What follows are the calculated mean nearest-neighbour distance, layer spacing, interlayer binding energy and band gap of 7 sheets that contain iodine. The method was rev-vdW-DF2, and the program was VASP 6.6.1.

| crystal | form | mean nearest-neighbour distance (Å) | layer spacing (Å) | binding energy of the two layers (J/m²) | band gap (eV) |
|---|---|---|---|---|---|
| CrPI | turned 180°, P over Cr | 2.503 | 6.1408 | 0.46 | 0.000 |
| CoI2 | turned 180°, I over a deeper I | 2.648 | 6.2940 | 0.29 | 0.000 |
| Ag2IBr | turned 180°, I over Ag | 2.785 | 7.0808 | 0.22 | 1.169 |
| LuTlPI | turned 180°, Tl over Lu | 2.862 | 8.6002 | 0.22 | 1.406 |
| GeIBr | turned 180°, I over I | 2.899 | 6.6142 | 0.21 | 1.912 |
| SrPbPI | parallel, Pb over I | 2.996 | 9.2572 | 0.16 | 0.000 |
| FeI2 | parallel, I over I | 2.802 | 7.3488 | 0.16 | 0.000 |

The layer spacing and the mean nearest-neighbour distance mostly move together. A larger layer spacing usually comes with a larger mean nearest-neighbour distance. FeI2 and GeIBr break the pattern. The layer spacing of FeI2, 7.3488 Å, is larger than the 6.6142 Å of GeIBr. Even so, its mean nearest-neighbour distance is smaller: 2.802 Å against 2.899 Å.